The table below lists work function and mean nearest-neighbour distance for 8 films that contain silicon, calculated with PBEsol in the unnamed code.

```
crystal            crystal structure                     film  work function (eV)  mean nearest-neighbour distance (Å)
BaSi2(10-11)                  P6/mmm                   11.6 Å                3.21                               2.6859
ZrTi2TaSi4(100)                    –  10 Å, Ta at the surface                4.14                               2.5488
ThPd2Si2(100)                      –  10 Å, Pd at the surface                4.18                               2.5421
CaMgSi2Ge2(11-20)                R3m                    3.8 Å                4.03                               2.5262
Al6Rh5Ru5Si4(110)                  –  10 Å, Si at the surface                5.01                               2.5079
Pt2Si3(0001)                P6_3/mmc                    6.0 Å                4.27                               2.4001
NiPdSiGe(010)                 Pmc2_1                   11.9 Å                4.34                               2.3476
HfSi2Ge2SnN8(100)                  –  14 Å, Hf at the surface                4.31                               1.8068
```

The mean nearest-neighbour distance is largest for BaSi2(10-11), with 2.6859 Å, and smallest for HfSi2Ge2SnN8(100), with 1.8068 Å. There is a tendency for the mean nearest-neighbour distance to go down as the work function goes up, with some exceptions. Al6Rh5Ru5Si4(110) and HfSi2Ge2SnN8(100) go against this tendency. Al6Rh5Ru5Si4(110) has the larger work function (5.01 eV against 4.31 eV), yet its mean nearest-neighbour distance is larger (2.5079 Å against 1.8068 Å).